### Calculated density and lattice parameter a of crystals of the Cu3Au type

We calculated the density and lattice parameter a of 13 crystals of the Cu3Au type at the PBEsol level with VASP. The values are listed in the table below. The mean atomic mass requires no calculation, being determined by the composition of each crystal.

```
crystal  density (g/cm³)  mean atomic mass (u)  a (Å)
Mn3Cu                9.0                  57.1   3.48
Fe3W                12.8                  87.8   3.57
HfRu3               13.5                 120.4   3.90
Ti3Ta                8.0                  81.1   4.07
TlAu3               17.7                 198.8   4.21
Zr3Cd                7.6                  96.5   4.39
In3Cu                7.9                 102.0   4.41
In3As                7.2                 104.8   4.59
Mg3Cl                1.9                  27.1   4.59
SrBi3                9.6                 178.6   4.99
SrCa3                2.0                  52.0   5.58
Ba3Ca                3.5                 113.0   6.01
CsRb3                1.8                  97.3   7.16
```

The values of lattice parameter a span the interval between 3.48 Å, for Mn3Cu, and 7.16 Å, for CsRb3. As a rule, though not in every case, the density is lower for crystals whose lattice parameter a is larger. TlAu3 and Mn3Cu depart from this trend: TlAu3 has the larger lattice parameter a (4.21 Å against 3.48 Å), yet its density is higher (17.7 g/cm³ against 9.0 g/cm³).